Crystals that contain aluminium, with calculated effective electron mass and effective hole mass

The table below gives effective electron mass and effective hole mass for 11 crystals that contain aluminium, calculated with GLLB-SC using GPAW 26.7.0. The structures used here are not relaxed with the same method. They were relaxed earlier with PBE. Unlike the other columns, the mean atomic mass does not come from the calculations but from the formula of each crystal.

```
crystal	structure	electron mass (mₑ)	mean atomic mass (u)	hole mass (mₑ)
AlN	wurtzite	0.315	20.49	0.7
Al2InSb3	P3m1	0.063	89.01	0.1
AlAs	zinc blende	0.326	50.95	0.3
GaAlSb2	R3m	0.033	85.06	0.1
AlGaO3	Cm	0.367	28.94	5.1
AlGa5As6	P3m1	0.037	68.76	0.1
GaAlAs2	R3m	0.072	61.64	0.2
GaAlP2	P3m1	0.326	39.66	0.4
AlIn2P3	I-4m2	0.137	58.26	0.3
Ca3Al2N4	C2/c	0.367	25.58	0.9
AlGaO3	C2/m	0.376	28.94	5.1
```

Across the table, a larger effective hole mass tends to go with a larger effective electron mass. AlN and AlAs go against this tendency. AlN has the larger effective hole mass of the two (0.7 mₑ against 0.3 mₑ), yet its effective electron mass (0.315 mₑ) is smaller than that of AlAs (0.326 mₑ).